We calculated the band gap, formation energy and lattice parameter a of 8 crystals with the zinc-blende structure with r2SCAN, using the unnamed code, and collected the results in the table. Mean atomic masses were taken from the formulas, not from the calculations.

```
crystal  band gap (eV)  formation energy (eV/atom)  mean atomic mass (u)  a (Å)
VSi               0.00                        1.01                    40   5.56
NaSb              0.00                        0.60                    72   6.95
RuSi              0.37                        0.26                    65   5.28
GePb              0.00                        0.22                   140   6.35
TlBi              0.00                        0.16                   207   6.90
PdGe              0.00                        0.04                    90   5.57
MoN               0.00                       -0.12                    55   4.63
BeSe              3.12                       -0.94                    44   5.16
```

Where the lattice parameter a is larger, the mean atomic mass is usually higher too. One pair that goes against it is VSi (lattice parameter a 5.56 Å, mean atomic mass 40 u) and MoN (lattice parameter a 4.63 Å, mean atomic mass 55 u). VSi has the larger lattice parameter a, yet its mean atomic mass is lower. NaSb and GePb also break the trend. Of the two, NaSb has the larger lattice parameter a, 6.95 Å compared with 6.35 Å, yet its mean atomic mass, 72 u, is lower than that of GePb, 140 u. NaSb has the largest lattice parameter a, 6.95 Å, and MoN the smallest, 4.63 Å.